### Crystals of two elements compared by band gaps

Calculations with r2SCAN50 in the unnamed plane-wave code supplied the band gaps shown for the 12 crystals of two elements in this table. Unlike the other columns, the mean atomic mass comes from the formula alone and not from the calculations.

| crystal | structure | mean atomic mass (u) | band gap (eV) |
|---|---|---|---|
| PbS | rock salt | 119.6 | 2.7 |
| InAs | zinc blende | 94.9 | 2.7 |
| GaSb | zinc blende | 95.7 | 3.1 |
| GaAs | zinc blende | 72.3 | 4.0 |
| ZnSe | zinc blende | 72.2 | 5.1 |
| TlCl | CsCl type | 119.9 | 5.1 |
| CaS | rock salt | 36.1 | 6.0 |
| ZnS | zinc blende | 48.7 | 6.1 |
| MgI2 | CdI2 type | 92.7 | 7.1 |
| CrBr2 | C2/m | 70.6 | 7.4 |
| KBr | rock salt | 59.5 | 8.2 |
| NaCl | rock salt | 29.2 | 9.6 |

There is a broad tendency for the band gap to move opposite to the mean atomic mass, so that a higher mean atomic mass mostly comes with a smaller band gap. Among the crystals that break the pattern are TlCl and InAs, where a higher mean atomic mass for TlCl (119.9 u against 94.9 u) goes with a larger band gap (5.1 eV against 2.7 eV).